**Crystals with the zinc-blende structure: density and lattice parameter a**

This table lists the density and lattice parameter a of 11 crystals with the zinc-blende structure, which I calculated with BLYP in GPAW.

```
crystal,density (g/cm³),a (Å)
GaP,3.8,5.63
BeTe,4.8,5.74
AlAs,3.5,5.80
ZrC,5.1,5.13
SiC,3.1,4.42
BP,2.9,4.60
BN,3.4,3.64
CdSe,5.1,6.31
InP,4.3,6.06
HgSe,7.0,6.42
GaF,3.2,5.70
```

On the whole, a higher density goes with a larger lattice parameter a in this table. ZrC has a higher density than AlAs (5.1 g/cm³ against 3.5 g/cm³), yet its lattice parameter a is smaller (5.13 Å against 5.80 Å). In this table HgSe reaches the largest lattice parameter a, 6.42 Å, while BN has the smallest lattice parameter a, 3.64 Å.